Let's start with the table. It has 14 crystals of space group R3m that contain nitrogen, and the density, formation energy and elastic constant C11 for each come from calculations with PET-OMat-S in UPET 0.3.1.

| crystal | density (g/cm³) | formation energy (eV/atom) | C11 (GPa) |
|---|---|---|---|
| Zr2Hf3CN4 | 10.84 | -1.68 | 428.01 |
| ZrTa2Nb2N5 | 10.54 | -1.10 | 379.37 |
| Hf2Ti2N3 | 9.72 | -1.48 | 362.82 |
| AlGa2BN4 | 4.83 | -0.67 | 275.52 |
| Al2InB2N5 | 4.44 | -0.59 | 219.66 |
| ZrTiSiN | 5.30 | -1.09 | 217.98 |
| YAlN2 | 4.13 | -1.22 | 197.89 |
| In2B2SbAsN2 | 6.00 | 0.01 | 178.56 |
| CoCu3N | 7.53 | 0.41 | 151.43 |
| Al2Ga3P4N | 3.51 | -0.42 | 144.94 |
| Al3CoN | 3.94 | -0.16 | 135.73 |
| Al2In5Sb2N5 | 5.93 | -0.06 | 107.72 |
| In4AsP2N | 5.17 | -0.03 | 99.98 |
| AlGa4Sb3N2 | 5.25 | 0.19 | 51.04 |

Among these crystals, Zr2Hf3CN4 has the highest elastic constant C11, 428.01 GPa, while AlGa4Sb3N2 has the lowest, 51.04 GPa. There's a tendency here in the other direction. Where the elastic constant C11 is higher, the formation energy is usually lower.

If you compare AlGa2BN4 with YAlN2, it goes against the trend. AlGa2BN4 has the higher elastic constant C11 (275.52 GPa against 197.89 GPa), and still its formation energy (-0.67 eV/atom) is higher than that of YAlN2 (-1.22 eV/atom). For the elastic constant C11, the 3 crystals that contain zirconium give a mean of 341.79 GPa, and all the others a mean of 175.03 GPa.